Minimum direct gap, mean nearest-neighbour distance, formation energy and effective hole mass across crystals that contain aluminium

For 17 crystals that contain aluminium we now have minimum direct gap, mean nearest-neighbour distance, formation energy and effective hole mass, calculated at the PBEsol level in VASP 6.6.1. They are all in the table.

| crystal | structure | minimum direct gap (eV) | mean nearest-neighbour distance (Å) | formation energy (eV/atom) | hole mass (mₑ) |
|---|---|---|---|---|---|
| AlGa5As6 | Pmm2 | 0.632 | 2.4524 | -0.33 | 0.096 |
| AlIn5P6 | Cm | 0.896 | 2.4823 | -0.26 | 0.166 |
| Al8Ga2Sb5AsP4 | C2 | 0.670 | 2.4778 | -0.24 | 0.200 |
| Al2GaAs2P | Cm | 1.491 | 2.3964 | -0.43 | 0.223 |
| Al4In2As3P3 | Cm | 1.523 | 2.4187 | -0.39 | 0.239 |
| AlInP2 | R3m | 1.544 | 2.4074 | -0.36 | 0.248 |
| Al4CdAs4S | R3m | 1.444 | 2.4318 | -0.49 | 0.276 |
| LiAlCd2Te4 | I-42m | 1.541 | 2.6873 | -0.52 | 0.305 |
| AlGa2P3 | Cc | 1.860 | 2.3573 | -0.46 | 0.319 |
| Sc4Al3GaN8 | Pm | 0.575 | 2.0779 | -1.50 | 0.329 |
| AlGaAg2S4 | I-4 | 1.393 | 2.3270 | -0.64 | 0.516 |
| MgTiAl2O6 | P4/mmm | 0.961 | 1.9371 | -2.48 | 0.685 |
| LaYAl2O6 | Fm-3m | 3.048 | 2.0176 | -3.39 | 0.779 |
| YScAl2O6 | R32 | 4.070 | 1.9306 | -3.36 | 0.925 |
| ScAlGa2Se6 | R3 | 0.835 | 2.5348 | -0.79 | 0.997 |
| AlTlF4 | I4/mcm | 4.117 | 1.9859 | -2.99 | 1.293 |
| AlInO3 | P6_3/mmc | 2.595 | 1.9404 | -2.38 | 1.440 |

Of all crystals in the table, Al8Ga2Sb5AsP4 has the highest formation energy (-0.24 eV/atom) and LaYAl2O6 the lowest formation energy (-3.39 eV/atom). There is a general tendency for a higher formation energy to come with a smaller effective hole mass.

Compare AlInO3 with LaYAl2O6: formation energy is -2.38 eV/atom and -3.39 eV/atom, effective hole mass is 1.440 mₑ and 0.779 mₑ. So AlInO3 has the higher formation energy but the larger effective hole mass. The 4 crystals that contain oxygen have a mean formation energy of -2.90 eV/atom. For the others the mean is -0.72 eV/atom.